Substitution energy and maximum gap near the Fermi level across germanium-doped crystals

This entry collects substitution energy and maximum gap near the Fermi level of 8 germanium-doped crystals. We calculated everything with PBE, using VASP.

| crystal | crystal structure | defect | substitution energy (eV) | max. gap near the Fermi level (eV) |
|---|---|---|---|---|
| NaSnP | Cmc2_1 | Ge-doped, +1% biaxial strain in the (10-10) plane, cell of 24 atoms | 1.202 | 0.388 |
| GaP | I-4m2 | Ge-doped, +2.4% biaxial strain in the (001) plane, cell of 32 atoms | 1.500 | 1.014 |
| Na3PSe4 | P-42_1c | Ge-doped, cell of 32 atoms | 0.288 | 1.185 |
| GaInO3 | C2/m | Ge-doped, cell of 30 atoms | 1.220 | 1.214 |
| Si3Se2O4 | C2 | Ge-doped, cell of 27 atoms | 1.762 | 1.655 |
| AlGa2N3 | R3 | Ge-doped, cell of 48 atoms | 2.450 | 2.255 |
| Al3BN4 | Cmc2_1 | Ge-doped, cell of 64 atoms | 3.177 | 3.590 |
| MgSiO3 | Imm2 | Ge-doped, cell of 30 atoms | 3.028 | 3.954 |

Roughly speaking, substitution energy follows maximum gap near the Fermi level: a larger maximum gap near the Fermi level mostly goes with a higher substitution energy. Compare Ge-doped Na3PSe4 with Ge-doped NaSnP: maximum gap near the Fermi level is 1.185 eV and 0.388 eV, substitution energy is 0.288 eV and 1.202 eV. So Ge-doped Na3PSe4 has the larger maximum gap near the Fermi level but the lower substitution energy. The maximum gap near the Fermi level runs from 0.388 eV for Ge-doped NaSnP up to 3.954 eV for Ge-doped MgSiO3. We treat the defects as neutral and give their energies for exchange of atoms with the pure elements.